# Crystals of space group P3m1 and their volume per atom, formation energy and density

We consider here 8 crystals of space group P3m1, whose volume per atom, formation energy and density were computed with PET-OMAD-S in UPET and are listed in the table that follows. It should be borne in mind that the mean atomic mass follows from the formula rather than from the calculations.

| crystal | volume per atom (Å³) | mean atomic mass (u) | formation energy (eV/atom) | density (g/cm³) |
|---|---|---|---|---|
| Zn3Cd2Hg3S8 | 22.779 | 80 | −0.51 | 5.828 |
| In2AsN | 21.369 | 80 | 0.12 | 6.189 |
| Mg4Te3Se | 31.430 | 70 | −0.91 | 3.692 |
| SiGe11 | 22.491 | 69 | 0.01 | 5.088 |
| Zr2HfSiC4 | 14.521 | 55 | −0.12 | 6.248 |
| GaB3Sb2N2 | 13.242 | 47 | 0.38 | 5.857 |
| ScGa2B3N6 | 8.934 | 25 | −0.68 | 4.660 |
| AlBP2 | 15.728 | 25 | −0.21 | 2.632 |

No crystal in the table exceeds Mg4Te3Se in volume per atom (31.430 Å³), and none falls below ScGa2B3N6 (8.934 Å³). A higher mean atomic mass tends to accompany a larger volume per atom in this table. Compare In2AsN with Mg4Te3Se: the mean atomic mass is higher for In2AsN (80 u, against 70 u), whereas the volume per atom is smaller (21.369 Å³, against 31.430 Å³).